# Formation energy, mean nearest-neighbour distance and density for crystals that contain tantalum

Using r2SCAN as implemented in VASP, the formation energy, mean nearest-neighbour distance and density were calculated for 13 crystals that contain tantalum. The results are shown below.

| crystal | structure | formation energy (eV/atom) | mean nearest-neighbour distance (Å) | density (g/cm³) |
|---|---|---|---|---|
| Ta4W5 | P-3m1 | -0.109 | 2.7414 | 18.107 |
| TaTlPt | half-Heusler | -0.140 | 2.7189 | 15.572 |
| Ta3Si4Ge2 | Fmm2 | -0.273 | 2.6906 | 9.816 |
| TaRu | Imma | -0.281 | 2.6862 | 14.686 |
| ZrHf2TaSi4 | Pmm2 | -0.422 | 2.6577 | 8.921 |
| TaNbS5 | Pm | -0.748 | 2.3810 | 4.184 |
| TaAlS4 | I4_1md | -1.008 | 2.3628 | 4.692 |
| Ta2WC3 | P-3m1 | -0.394 | 2.2120 | 14.779 |
| Ba2TaAsO6 | Fm-3m | -2.719 | 2.1982 | 7.290 |
| TaMoC2 | C2/m | -0.318 | 2.1468 | 11.515 |
| Li2TaNbO6 | Fm-3m | -2.739 | 2.1284 | 5.238 |
| TaNb2VO8 | Cmm2 | -2.893 | 1.9967 | 6.528 |
| TaVN2 | Cm | -0.949 | 1.9197 | 9.129 |

On the whole, a higher density goes with a higher formation energy in this table. Not every pair follows this. Although Ta2WC3 has a higher density than Ta3Si4Ge2 (14.779 g/cm³ against 9.816 g/cm³), its formation energy is lower (-0.394 eV/atom against -0.273 eV/atom).

Comparing Ba2TaAsO6 with TaNbS5 gives a further exception. With a density of 7.290 g/cm³, Ba2TaAsO6 lies above TaNbS5 at 4.184 g/cm³, so Ba2TaAsO6 has the higher density. Even so, its formation energy of -2.719 eV/atom is lower than the -0.748 eV/atom found for TaNbS5. The formation energy ranges from -2.893 eV/atom for TaNb2VO8 up to -0.109 eV/atom for Ta4W5.

Calculations of this kind do not tell us whether all of these crystals can be made. Some of them exist only on paper.